# Mean nearest-neighbour distance and density across crystals that contain phosphorus

Below are calculated mean nearest-neighbour distance and density for 12 crystals that contain phosphorus. Method: PBE, program: CP2K. The mean atomic mass column isn't a calculated result. It follows directly from the formula.

```
crystal      structure  mean nearest-neighbour distance (Å)  mean atomic mass (u)  density (g/cm³)
Si3P4           P6_3/m                                2.258                 29.74            2.257
B4As2PN            R3m                                1.868                 29.76            4.299
Li4SiSnP4         Amm2                                2.418                 29.85            2.656
ScAlP2             R3m                                2.435                 33.47            2.368
Ca6AsPN2        Pmn2_1                                2.529                 37.44            2.897
Al5As2P3           R3m                                2.405                 37.77            2.854
NbP           wurtzite                                2.420                 61.94            5.185
Ga6Sb2P3N         P3m1                                2.356                 64.07            4.750
GaSb2P3          P-6m2                                2.616                 67.69            4.300
Ga2In3As2P3        R3m                                2.532                 72.67            4.704
TaNb3As4P4          Cm                                2.545                 73.60            7.039
Ta2As3P             Cm                                2.596                102.94            9.600
```

Mean atomic mass and mean nearest-neighbour distance tend to move together here. The crystals with a higher mean atomic mass mostly show a larger mean nearest-neighbour distance. This does not hold for Ga6Sb2P3N and ScAlP2, though: the mean atomic mass of Ga6Sb2P3N is higher (64.07 u compared with 33.47 u), yet its mean nearest-neighbour distance is smaller than that of ScAlP2 (2.356 Å compared with 2.435 Å). The same thing happens with NbP and Ca6AsPN2. With 61.94 u, NbP has the higher mean atomic mass (against 37.44 u for Ca6AsPN2), but its mean nearest-neighbour distance is smaller: 2.420 Å against 2.529 Å. The mean nearest-neighbour distance runs from 1.868 Å for B4As2PN up to 2.616 Å for GaSb2P3. A similar mean atomic mass doesn't mean a similar mean nearest-neighbour distance. B4As2PN has 29.76 u and Li4SiSnP4 has 29.85 u, but their mean nearest-neighbour distance comes out at 1.868 Å and 2.418 Å. Volumes from PBE tend to be a little larger than measured ones, which makes the densities a little too low.